Table of work function and density of states near the Fermi level for films that contain silicon

For 12 films that contain silicon, work function and density of states near the Fermi level were calculated with rev-vdW-DF2 in CP2K and are given in the table. Relaxation of the structures had been done with PBEsol, ahead of the calculations listed here.

| crystal | crystal structure | film | work function (eV) | DOS within 0.2 eV of the Fermi level (states/eV per atom) |
|---|---|---|---|---|
| NiPdSi4(11-20) | R-3m | 5.9 Å | 5.06 | 0.465 |
| PdSi(100) | Pnma | 8.3 Å | 5.02 | 0.387 |
| CoNiSi4(11-20) | R-3m | 5.7 Å | 4.97 | 0.582 |
| AgIrSi2(100) | Pmn2_1 | 7.1 Å | 4.83 | 0.258 |
| NbWSi2Ge2(010) | Cm | 8.2 Å | 4.79 | 0.601 |
| NiSi2(111) | fluorite | 6.2 Å | 4.75 | 0.429 |
| Ta2NbSi6(001) | C222 | 6.6 Å | 4.55 | 0.849 |
| MoSiGe(110) | I4mm | 9.2 Å | 4.54 | 0.536 |
| TiNbSi2Ge2(110) | F222 | 8.5 Å | 4.35 | 0.592 |
| TiWSi2Ge2(110) | F222 | 8.2 Å | 4.28 | 0.595 |
| TiSi(001) | Pnma | 9.9 Å | 4.25 | 0.837 |
| LiAlSi(001) | P4/nmm | 19.9 Å | 3.38 | 0.151 |

Of the crystals listed, NiPdSi4(11-20) had the largest work function, 5.06 eV, and LiAlSi(001) the smallest work function, 3.38 eV. Sorting by work function gave no clear order in density of states near the Fermi level. A mean work function of 4.93 eV was found for the 3 crystals that contain nickel, and of 4.44 eV for the others. With a work function of 4.55 eV, Ta2NbSi6(001) was close to MoSiGe(110) at 4.54 eV. In density of states near the Fermi level, however, the two stood apart, at 0.849 states/eV per atom and 0.536 states/eV per atom.